The following table gives calculated values for 7 crystals that contain cobalt. The maximum zone-centre phonon frequency without LO shift, minimum optical phonon frequency, formation energy and density were computed with PET-OMat-S, and all runs were performed with UPET.

| crystal | structure | max. phonon at Γ, no LO shift (cm⁻¹) | min. optical phonon at Γ (cm⁻¹) | formation energy (eV/atom) | density (g/cm³) |
|---|---|---|---|---|---|
| CoNiRu | Imm2 | 266.17 | 174.28 | 0.124 | 10.42 |
| CoNiRu2 | P4/mmm | 231.33 | 152.27 | 0.299 | 10.70 |
| InCo2Ni | I4/mmm | 248.26 | 130.68 | 0.149 | 9.22 |
| CoPdB2 | I-4m2 | 711.05 | 102.52 | −0.123 | 8.42 |
| FeCo9 | Amm2 | 270.59 | 85.08 | 0.010 | 9.04 |
| Co4BC | I422 | 528.27 | −29.36 | 0.076 | 8.38 |
| Al2Co2NiCu | P-4m2 | 397.69 | −114.09 | 0.146 | 5.67 |

Among all entries, the maximum zone-centre phonon frequency without LO shift is highest for CoPdB2, with 711.05 cm⁻¹, and lowest for CoNiRu2, with 231.33 cm⁻¹. A higher formation energy is, for the most part, accompanied by a lower maximum zone-centre phonon frequency without LO shift. Co4BC and FeCo9 form an exception: the higher formation energy belongs to Co4BC (0.076 eV/atom, compared with 0.010 eV/atom), whereas its maximum zone-centre phonon frequency without LO shift (528.27 cm⁻¹) is higher than that of FeCo9 (270.59 cm⁻¹). Any negative entry in the table of phonon frequencies should be read as an imaginary frequency. Such a value indicates that the structure, as given, is not stable.